The table lists the lattice parameter c, band gap and net spin moment per atom of 6 crystals of space group R-3 that contain fluorine, calculated with PBEsol in VASP. The mean atomic mass requires no calculation beyond the formula and is given for reference.

```
crystal   c (Å)  mean atomic mass (u)  band gap (eV)  net moment per atom (μB)
CoPtF6   13.601                 46.00            0.3                      0.38
LiIrF6   13.565                 39.14            0.0                      0.25
LiVF3    15.072                 22.98            2.0                      0.00
CuSnF6   13.861                 37.03            0.0                      0.12
NiF3     12.895                 28.92            0.2                      0.25
NiPtF6   13.577                 45.97            1.0                      0.25
```

The net spin moment per atom ranges from 0.00 μB for LiVF3 to 0.38 μB for CoPtF6. Crystals with a higher mean atomic mass tend to have a larger net spin moment per atom as well. CuSnF6 and NiF3 run against this tendency. The mean atomic mass of CuSnF6 is higher (37.03 u against 28.92 u), yet its net spin moment per atom is smaller (0.12 μB against 0.25 μB).